Hafnium-doped crystals that contain carbon: density of states near the Fermi level and substitution energy

For 10 hafnium-doped crystals that contain carbon I calculated the density of states near the Fermi level and substitution energy with PBEsol, using VASP 6.6.1, and collected the results below.

```
crystal	crystal structure	defect	DOS within 0.4 eV of the Fermi level (states/eV per atom)	substitution energy (eV)
Zr2CN	R-3m	Hf-doped, cell of 28 atoms	0.25	-0.140
Zr3CN	R-3	Hf-doped, cell of 30 atoms	0.59	-0.043
Zr5Al2C3	R-3m	Hf-doped, cell of 30 atoms	0.35	-0.061
Ti3NbAl2C2	P3m1	Hf-doped, cell of 32 atoms	0.40	0.034
ZrNb3C4	R-3m	Hf-doped, cell of 32 atoms	0.33	-0.200
ZrNb2CN2	Immm	Hf-doped, cell of 30 atoms	0.40	-0.135
Ti2PbC	P6_3/mmc	Hf-doped, cell of 32 atoms	0.53	0.016
Zr3CN2	P-3m1	Hf-doped, cell of 24 atoms	0.30	-0.118
TiTaNb2C4	P2/m	Hf-doped, cell of 32 atoms	0.33	-0.592
ZrTiC2	R-3m	Hf-doped, cell of 28 atoms	0.17	-0.255
```

Substitution energy and density of states near the Fermi level tend to move together here. The crystals with a higher substitution energy mostly show a higher density of states near the Fermi level. This does not hold for Hf-doped Zr2CN and Hf-doped TiTaNb2C4, though: the substitution energy of Hf-doped Zr2CN is higher (-0.140 eV compared with -0.592 eV), yet its density of states near the Fermi level is lower than that of Hf-doped TiTaNb2C4 (0.25 states/eV per atom compared with 0.33 states/eV per atom). Hf-doped Zr3CN has the highest density of states near the Fermi level in the table at 0.59 states/eV per atom, and Hf-doped ZrTiC2 the lowest at 0.17 states/eV per atom.

All defects here are neutral. Their energies are for atoms exchanged with the pure elements.